The data cover 12 aluminium-doped crystals. Their density of states near the Fermi level and change in volume per atom were computed in VASP 6.6.1 at the PBEsol level.

```
crystal,crystal structure,defect,DOS within 0.4 eV of the Fermi level (states/eV per atom),change in volume (%)
Ni3Sn,P6_3/mmc,"Al-doped, cell of 24 atoms",0.76,-1.93
Be4GaRe,F-43m,"Al-doped, cell of 24 atoms",0.48,-0.13
LaZnPt2,P6_3/mmc,"Al-doped, cell of 24 atoms",0.47,0.19
TiSi2,Cmcm,"Al-doped, cell of 30 atoms",0.27,0.51
TaSi5C6,P3m1,"Al-doped, cell of 48 atoms",0.18,0.67
Si7C,R3,"Al-doped, cell of 32 atoms",0.17,0.76
LaIrSi3,I4mm,"Al-doped, cell of 25 atoms",0.31,0.77
WSiC2,P3m1,"Al-doped, cell of 32 atoms",0.32,1.16
YNi2Si2,I4/mmm,"Al-doped, cell of 25 atoms",0.61,1.19
FeSe3C,R-3c,"Al-doped, cell of 30 atoms",0.59,1.69
LuOs3B2,P6/mmm,"Al-doped, cell of 36 atoms",0.62,2.32
CoNiSi2,Pmmm,"Al-doped, −3.6% biaxial strain in the (100) plane, cell of 32 atoms",0.46,3.57
```

Knowing the change in volume per atom of a crystal here gives no clear hint about its density of states near the Fermi level. The highest density of states near the Fermi level in the table belongs to Al-doped Ni3Sn, at 0.76 states/eV per atom. The lowest belongs to Al-doped Si7C, at 0.17 states/eV per atom. The mean density of states near the Fermi level is 0.33 states/eV per atom for the 7 crystals that contain silicon. It is 0.58 states/eV per atom for the remaining crystals.